The table below lists the formation energy, volume per atom and density of 7 crystals of three elements, all calculated with PET-OMAD-S+D3(BJ) in UPET 0.3.1.

| crystal | structure | formation energy (eV/atom) | volume per atom (Å³) | density (g/cm³) |
|---|---|---|---|---|
| WMo3S8 | Imm2 | −1.0762 | 16.3 | 6.167 |
| Al3GaP4 | P-43m | −0.4748 | 19.9 | 2.869 |
| ZnGa2S4 | R-3m | −0.7681 | 19.2 | 4.115 |
| SiSeS | Pc | −0.5638 | 21.9 | 3.516 |
| Y5InN6 | C2/m | −1.6674 | 13.7 | 6.503 |
| Ga3In2P5 | R3m | −0.2548 | 21.6 | 4.569 |
| ReTeS | F-43m | −0.4598 | 20.1 | 9.514 |

In most rows, the volume per atom is larger when the formation energy is higher. This is a tendency rather than a strict rule. Compare ReTeS and SiSeS. ReTeS has the higher formation energy, −0.4598 eV/atom against −0.5638 eV/atom. But its volume per atom, 20.1 Å³, is smaller than the 21.9 Å³ of SiSeS.